Listed are 11 crystals of 5 elements. For each, band gap and formation energy were calculated with PBE, using VASP. PBE band gaps are typically below measured values.

| crystal | band gap (eV) | formation energy (eV/atom) |
|---|---|---|
| YSc3ZrHfO10 (Cm) | 4.44 | -3.542 |
| SrLaTlWO6 (F-43m) | 2.27 | -2.446 |
| Li2ZnSiGeO6 (P2) | 3.43 | -2.068 |
| Mg4Zn3HgTe6Se2 (Cm) | 1.05 | -0.677 |
| K3Nb2Ag6PS12 (I222) | 1.04 | -0.628 |
| CsRbPdBiAs (Amm2) | 0.53 | -0.445 |
| Al4In4SbAs3P4 (R3m) | 0.67 | -0.333 |
| Al3Ga3Sb3As2P (P31m) | 0.17 | -0.268 |
| Li2Au2Sn2Sb3As (Fmm2) | 0.00 | -0.206 |
| Ga2In4As4PN (C222) | 0.00 | -0.152 |
| Cd3Ni2AgPtSn3 (Pm) | 0.00 | -0.132 |

Of all entries, Cd3Ni2AgPtSn3 has the highest formation energy, at -0.132 eV/atom, and YSc3ZrHfO10 the lowest, at -3.542 eV/atom. Band gap and formation energy tend to move in opposite directions across the table. Li2ZnSiGeO6 departs from the tendency relative to SrLaTlWO6: band gap 3.43 eV against 2.27 eV, formation energy -2.068 eV/atom against -2.446 eV/atom. Its formation energy is thus higher although its band gap is larger.